# Calculated change in volume per atom, density of states near the Fermi level and distance to the site's neighbours of point defects in crystals that contain gallium

For each of 10 point defects in crystals that contain gallium, change in volume per atom, density of states near the Fermi level and distance to the site's neighbours are given. These were obtained with PBEsol, run in Quantum ESPRESSO.

| crystal | crystal structure | defect | change in volume (%) | DOS within 0.4 eV of the Fermi level (states/eV per atom) | mean distance to neighbours (Å) |
|---|---|---|---|---|---|
| TaGaP | P-62m | 16.7% As | 2.07 | 0.48 | 2.6674 |
| GaMo2C | P6_3/mmc | 12.5% N | -0.15 | 0.58 | 2.0946 |
| GaRu | P4/mmm | 6.25% In, −1.5% biaxial strain in the (001) plane | 1.01 | 0.82 | 2.6550 |
| Ga2In2Sb3P | R3m | 25% Pb | 5.22 | 0.18 | 2.7624 |
| GaInAsN | Pmm2 | 25% Si, −2% biaxial strain in the (100) plane | -2.85 | 0.17 | 2.4177 |
| GaFe3 | Cu3Au type | 25% Zn | -0.29 | 0.65 | 2.5413 |
| GaIn6BN8 | P-42m | 16.7% Sn | 0.91 | 0.14 | 2.0789 |
| CaGa | Cmcm | 25% Sn | 7.67 | 0.56 | 2.7466 |
| KGa2In2 | I4/mmm | 25% Al | 1.27 | 0.31 | 2.7853 |
| Ga2AsN | R3m | 25% Te | 4.82 | 0.17 | 2.5622 |

- A larger distance to the site's neighbours mostly goes with a larger change in volume per atom here.
- Against this trend, the change in volume per atom of GaInAsN with 25% Si (-2.85 %) is smaller than that of GaIn6BN8 with 16.7% Sn (0.91 %), even though the distance to the site's neighbours of GaInAsN with 25% Si (2.4177 Å) is larger than that of GaIn6BN8 with 16.7% Sn (2.0789 Å).
- The largest change in volume per atom is found for CaGa with 25% Sn (7.67 %), the smallest for GaInAsN with 25% Si (-2.85 %).
- The distance to the site's neighbours of GaFe3 with 25% Zn (2.5413 Å) is close to that of Ga2AsN with 25% Te (2.5622 Å). Their change in volume per atom, however, is -0.29 % and 4.82 % respectively.